## Poisson's ratio and elastic constant C12 for a set of crystals that contain zinc

Calculations with MACE-MPA-0+D3(BJ), carried out in MACE, provide the Poisson's ratio and elastic constant C12 of the 12 crystals that contain zinc listed in the table below.

```
crystal,Poisson's ratio,C12 (GPa)
Zn4SiGeSn2O12 (R3),0.301,158
Zn2SiSnO6 (R3),0.388,143
MgZnGe2O6 (R3),0.300,141
ZnCdSn2O6 (R3),0.363,136
Ta2Zn2O7 (Fd-3m),0.285,85
MgZn3CdS5 (R3m),0.355,52
Zn5TeC2 (P-62m),0.351,46
Zn3Cd3Se5S (P3m1),0.362,45
Zn2Be3Cd2Se7 (R3m),0.328,45
HgZnTe2 (P6_3mc),0.346,39
ZnHgSe2 (R3m),0.369,39
CsZnCl3 (cubic perovskite),0.287,29
```

Of the crystals in the table, Zn2SiSnO6 has the highest Poisson's ratio (0.388) and Ta2Zn2O7 the lowest (0.285). For the crystals considered here, the elastic constant C12 and the Poisson's ratio vary largely independently of each other. In elastic constant C12, Zn2SiSnO6 and MgZnGe2O6 are almost equal, at 143 GPa and 141 GPa. In Poisson's ratio, by contrast, they differ distinctly, at 0.388 and 0.300.